Runs with BLYP in SIESTA give the band gaps of 12 crystals that contain germanium shown below. Unlike the other values, the mean atomic mass follows directly from the formula. Band gaps from BLYP usually come out smaller than measured ones.

| crystal | structure | band gap (eV) | mean atomic mass (u) |
|---|---|---|---|
| ScTaPd2Ge2 | R3m | 0.60 | 97.3 |
| TaFeGePbO6 | F-43m | 0.33 | 61.3 |
| HfGeO3 | cubic perovskite | 1.35 | 59.8 |
| HfGeO4 | P-4m2 | 0.53 | 52.5 |
| CsRbGeF6 | F-43m | 5.58 | 45.0 |
| ZrGeO4 | P-4m2 | 0.53 | 38.0 |
| Ga4GeO8 | C2/m | 1.46 | 36.9 |
| Si2GeSnO8 | P1 | 2.61 | 31.3 |
| TiGeO4 | F-43m | 3.98 | 30.7 |
| SiGeN2O | Cc | 3.31 | 28.9 |
| SiGeO4 | Cc | 3.95 | 27.5 |
| SiGeO4 | P2_1 | 3.49 | 27.5 |

- At the top in band gap stands CsRbGeF6 with 5.58 eV, at the bottom TaFeGePbO6 with 0.33 eV.
- Across the table, mean atomic masses and band gaps mostly move in opposite directions.
- Exceptions exist, among them CsRbGeF6 and SiGeN2O. The mean atomic mass of CsRbGeF6 is higher (45.0 u versus 28.9 u), while its band gap is larger (5.58 eV versus 3.31 eV).
- HfGeO3 and ZrGeO4 likewise go against the tendency. The mean atomic mass of HfGeO3 is higher (59.8 u against 38.0 u), while its band gap is larger (1.35 eV against 0.53 eV for ZrGeO4).
- Averaged over the 4 crystals that contain silicon, the band gap is 3.34 eV. The others average 1.79 eV.